## Crystals of space group P6_3/mmc that contain oxygen: lattice parameter c and band gap

In VASP 6.6.1, with AM05, the lattice parameter c and band gap were calculated for 10 crystals of space group P6_3/mmc that contain oxygen, and the table reports the results. With AM05, calculated band gaps usually come out smaller than measured values.

| crystal | c (Å) | band gap (eV) |
|---|---|---|
| VCuO2 | 12.1790 | 0.0 |
| TlCuO2 | 11.6631 | 0.0 |
| InCuO2 | 11.5428 | 0.4 |
| GaCuO2 | 11.4308 | 1.0 |
| CuScO2 | 11.3242 | 2.4 |
| AlCuO2 | 11.2869 | 2.0 |
| SnO2 | 10.2125 | 1.6 |
| TiO2 | 9.6285 | 3.3 |
| GeO2 | 9.1586 | 3.0 |
| SiO2 | 8.5871 | 5.6 |

Crystals with a larger lattice parameter c mostly have a smaller band gap. The tendency does not hold for CuScO2 and SnO2. Of the two, CuScO2 has the larger lattice parameter c (11.3242 Å against 10.2125 Å), while its band gap is larger: 2.4 eV against 1.6 eV. Averaged over the 6 crystals that contain copper, the band gap comes to 1.0 eV. For the others the mean is 3.4 eV.